For 12 crystals that contain palladium, volume per atom and density were calculated with PBE, using VASP 6.6.1. The table gives the results. Mean atomic mass is a property of the formula, not a result of these runs. Such calculations leave open whether all of these crystals can be made. Some of them exist only on paper.

```
crystal     structure  mean atomic mass (u)  volume per atom (Å³)  density (g/cm³)
EuPd2As2       P4/mmm                102.93                19.889             8.59
EuPd2Ge2       P4/nmm                102.01                19.582             8.65
Cs2AuPdF6       Fm-3m                 68.32                18.229             6.22
CaZn3Pd2         Cmmm                 74.84                17.870             6.95
Ag3Pd3Sn2        Pmm2                110.04                17.732            10.30
Al2Au3Pd3        R-3m                120.52                16.855            11.87
Pd8SiGe3        P-6m2                 91.44                15.162            10.01
Li2Pd7Pt7          Cm                132.77                14.991            14.71
Ni3Pd3Sn2        Pmm2                 91.59                14.855            10.24
TiCo2PdSi8     P4/mmm                 41.40                14.557             4.72
MnFeNi3Pd3      P-4m2                 75.77                13.136             9.58
Fe4Co3Pd       P4/mmm                 63.32                12.146             8.66
```

Sorting by density brings out a trend. A higher density generally means a higher mean atomic mass. Pd8SiGe3 and EuPd2As2 go against this. Pd8SiGe3 has the higher density (10.01 g/cm³ against 8.59 g/cm³), yet its mean atomic mass is lower: 91.44 u against 102.93 u. EuPd2As2 is less dense than Pd8SiGe3 even though its atoms are heavier. They take up more room: 19.889 Å³ per atom against 15.162 Å³. Density is mean atomic mass over volume per atom, so this accounts for the difference. Likewise, MnFeNi3Pd3 does not follow the rule when set against EuPd2Ge2. Its density is higher (9.58 g/cm³ against 8.65 g/cm³), but its mean atomic mass is lower (75.77 u against 102.01 u). Volume per atom decides it. For EuPd2Ge2 it is 19.582 Å³, for MnFeNi3Pd3 only 13.136 Å³. Because density is mean atomic mass over volume per atom, EuPd2Ge2 ends up less dense than MnFeNi3Pd3 in spite of its heavier atoms. Li2Pd7Pt7 has the highest density in the table, 14.71 g/cm³. TiCo2PdSi8 has the lowest, 4.72 g/cm³.